Below are the densities of states near the Fermi level of 7 crystals of four elements. These were computed, not measured. We used r2SCAN as run in Quantum ESPRESSO. A prior relaxation with rev-vdW-DF2 supplied the crystal structures. The mean atomic mass in the table followed directly from each formula.

\begin{tabular}{lrr}
\hline
crystal & DOS within 0.2 eV of the Fermi level (states/eV per atom) & mean atomic mass (u) \\
\hline
BeHg2SiC2 & 0.326 & 77 \\
RuWP2Cl2 & 0.441 & 70 \\
WMoP2Cl2 & 0.665 & 69 \\
CrWP2Cl2 & 0.800 & 61 \\
TiWP2Cl2 & 0.701 & 61 \\
BeAg2SiC2 & 0.244 & 46 \\
NiBPN & 0.493 & 29 \\
\hline
\end{tabular}

The density of states near the Fermi level was highest for CrWP2Cl2 (0.800 states/eV per atom) and lowest for BeAg2SiC2 (0.244 states/eV per atom). We looked for a link between density of states near the Fermi level and mean atomic mass. The table showed none that was clear. The 4 crystals that contain chlorine had a mean density of states near the Fermi level of 0.652 states/eV per atom. The others averaged 0.354 states/eV per atom. These were calculated crystals. The calculations did not show that all can be made, and some exist only on paper.